The distance to the site's neighbours and change in volume per atom reported here for 15 cadmium-doped crystals are calculated values. I obtained them with PET-OMat-S+D3(BJ), as implemented in UPET 0.3.1, and list them in the table.

```
crystal      crystal structure                                                                 defect  mean distance to neighbours (Å)  change in volume (%)
Al4SbAs3                    Cm  Cd-doped, +1.2% biaxial strain in the (10-10) plane, cell of 32 atoms                             2.63                   0.3
GaIn3P4                    R3m                                             Cd-doped, cell of 32 atoms                             2.51                  −0.1
Zn3SeS2                   P3m1                                             Cd-doped, cell of 36 atoms                             2.56                   1.4
In4Se3S                   P3m1                                             Cd-doped, cell of 32 atoms                             2.68                  −0.2
AlGa5Sb2As4                 Cm                                             Cd-doped, cell of 24 atoms                             2.64                   1.3
AlIn5AsP5                 P3m1                                             Cd-doped, cell of 48 atoms                             2.58                   0.8
Cu3AgI4                  P-43m                                             Cd-doped, cell of 32 atoms                             2.83                   1.3
Al8Se5S3                  P3m1                                             Cd-doped, cell of 48 atoms                             2.62                   0.4
GaIn3Se4                    Cm    Cd-doped, +1% biaxial strain in the (10-10) plane, cell of 32 atoms                             2.70                   0.7
BaSi2                     Pnma                                             Cd-doped, cell of 24 atoms                             2.87                   0.6
InAgSe2                  I-42d                                             Cd-doped, cell of 32 atoms                             2.64                  −0.3
Zn2SeS                   P-4m2                                             Cd-doped, cell of 32 atoms                             2.51                   1.6
AlInSbAs                   R3m                                             Cd-doped, cell of 32 atoms                             2.71                  −0.6
ZrO2                    P2_1/c                                             Cd-doped, cell of 24 atoms                             2.30                   1.9
CaLi6Cl8                 Fm-3m                                             Cd-doped, cell of 30 atoms                             2.80                   4.8
```

The change in volume per atom ranges from −0.6 % for Cd-doped AlInSbAs to 4.8 % for Cd-doped CaLi6Cl8. The distances to the site's neighbours and changes in volume per atom in the table do not vary together in any evident manner. Splitting the table, the 6 crystals that contain indium average 0.1 % in change in volume per atom, while the others average 1.5 %.